Point defects in crystals that contain indium: change in volume per atom, density of states near the Fermi level and distance to the site's neighbours

The following data cover 14 point defects in crystals that contain indium. Their change in volume per atom, density of states near the Fermi level and distance to the site's neighbours were calculated with r2SCAN, using VASP.

| crystal | crystal structure | defect | change in volume (%) | DOS within 0.4 eV of the Fermi level (states/eV per atom) | mean distance to neighbours (Å) |
|---|---|---|---|---|---|
| Al5InAs6 | P-3m1 | 5% Pb | 2.27 | 0.23 | 2.91 |
| In3AsPN | P3m1 | 11.1% O | 1.41 | 0.08 | 2.53 |
| Nb2InC | P6_3/mmc | N-doped, cell of 32 atoms | -0.40 | 0.44 | 2.18 |
| InAu2Sb | Pmmn | 25% Pb | 1.70 | 0.38 | 3.00 |
| InB3P4 | P-4m2 | 25% Se | 5.15 | 0.30 | 2.15 |
| In3AsP2 | P-3m1 | 8.33% Cd | -0.21 | 0.46 | 2.80 |
| InAu3 | Pmmn | 12.5% Cd | -0.31 | 0.28 | 2.96 |
| InAg3 | C2/m | 16.7% Pb | 1.58 | 0.27 | 3.12 |
| AlInAs2 | P-3m1 | 5.56% Sn | 1.69 | 0.32 | 2.98 |
| InAg | Pm | 20% Cd | 4.14 | 0.34 | 3.15 |
| CaIn2 | P6_3/mmc | 8.33% Ag | -1.00 | 0.28 | 3.19 |
| Al3In3P2N4 | P3m1 | 11.1% Ge | 1.38 | 0.08 | 2.50 |
| In2Pt | antifluorite | 12.5% Sn | 3.19 | 0.35 | 2.98 |
| InSb | I-4m2 | 25% Sn, −0.8% biaxial strain in the (001) plane | 0.39 | 0.37 | 3.08 |

Judged from this table, density of states near the Fermi level and distance to the site's neighbours are not related in any obvious manner. For the 3 crystals that contain aluminium, the density of states near the Fermi level averages 0.21 states/eV per atom. The remaining entries average 0.32 states/eV per atom.